Here are 6 crystals of space group Fmm2, each with its minimum optical phonon frequency, volume per atom and maximum zone-centre phonon frequency without LO shift as calculated by EAM. The calculations were run in LAMMPS.

\begin{tabular}{lrrr}
\hline
crystal & min. optical phonon at Γ (cm⁻¹) & volume per atom (Å³) & max. phonon at Γ, no LO shift (cm⁻¹) \\
\hline
Al3Cu2Pt & 64 & 14.72 & 331 \\
W4Mo3 & 57 & 15.81 & 269 \\
TaW2Mo2 & 71 & 16.12 & 260 \\
TaW3Mo & 69 & 16.17 & 239 \\
Ta2W2Mo & 61 & 16.58 & 238 \\
Ag3W4 & 11 & 16.84 & 223 \\
\hline
\end{tabular}

Of all the crystals in the table, Ag3W4 has the largest volume per atom, at 16.84 Å³, and Al3Cu2Pt has the smallest, at 14.72 Å³. The crystal that ranks first by maximum zone-centre phonon frequency without LO shift ranks last by volume per atom, and so on through the whole table.